The band gap, effective hole mass and effective electron mass in the following table are calculated values. They were obtained with PBEsol in SIESTA 5.4.2 for 8 crystals of space group P2. Before these calculations, the structures had been relaxed with another method, r2SCAN.

```
crystal	band gap (eV)	hole mass (mₑ)	electron mass (mₑ)
Ga8As5P3	1.0	0.132	0.06
Al8As5P3	1.3	0.272	0.30
SiGePbO6	1.6	2.918	0.75
SnSiO4	2.2	4.393	0.47
LaYNb2O8	3.3	1.911	1.76
ScTa2AlO8	3.4	1.868	1.88
YScTaNbO8	3.6	2.034	2.12
LuScTa2O8	4.0	2.362	1.69
```

The band gap and the effective electron mass tend to move together in this table, although not every pair of crystals follows the pattern. Not every pair fits. Take LuScTa2O8 (band gap 4.0 eV, effective electron mass 1.69 mₑ) and ScTa2AlO8 (band gap 3.4 eV, effective electron mass 1.88 mₑ): LuScTa2O8 has the larger band gap, yet its effective electron mass is smaller.

Of all crystals in the table, LuScTa2O8 has the largest band gap (4.0 eV), and Ga8As5P3 has the smallest band gap (1.0 eV). Averaged over the 3 crystals that contain tantalum, the band gap comes to 3.7 eV. The other crystals average 1.9 eV.